## Calculated maximum atomic spin moment and maximum gap near the Fermi level for lead-doped crystals

The table gives calculated maximum atomic spin moment and maximum gap near the Fermi level for 7 lead-doped crystals. The calculations were done in VASP 6.6.1 at the mBJ level. The geometries were relaxed first, using PBEsol, and then kept fixed for these calculations.

| crystal | crystal structure | defect | max. spin moment of an atom (μB) | max. gap near the Fermi level (eV) |
|---|---|---|---|---|
| GaInP2 | R3m | Pb-doped, cell of 28 atoms | 0.17 | 1.139 |
| Al2AsP | R3m | Pb-doped, −1.2% biaxial strain in the (0001) plane, cell of 28 atoms | 0.12 | 1.146 |
| AlGa2InO6 | R3 | Pb-doped, cell of 40 atoms | 0.29 | 2.052 |
| Sc2AlGaO6 | R3 | Pb-doped, cell of 40 atoms | 0.29 | 2.466 |
| ScAlBi2O6 | R-3 | Pb-doped, cell of 40 atoms | 0.21 | 2.570 |
| K3BiO3 | P2_13 | Pb-doped, cell of 28 atoms | 0.26 | 2.760 |
| NaF | rock salt | Pb-doped, cell of 32 atoms | 0.40 | 5.769 |

Looking at the maximum atomic spin moment, the two ends are Pb-doped NaF (0.40 μB) and Pb-doped Al2AsP (0.12 μB). When we compare the maximum gap near the Fermi level with the maximum atomic spin moment, we see that a larger maximum gap near the Fermi level usually comes with a larger maximum atomic spin moment. Pb-doped ScAlBi2O6 and Pb-doped AlGa2InO6 depart from this pattern. The maximum gap near the Fermi level is larger for Pb-doped ScAlBi2O6 (2.570 eV) than for Pb-doped AlGa2InO6 (2.052 eV), yet the maximum atomic spin moment of Pb-doped ScAlBi2O6, at 0.21 μB, is smaller than the 0.29 μB found for Pb-doped AlGa2InO6.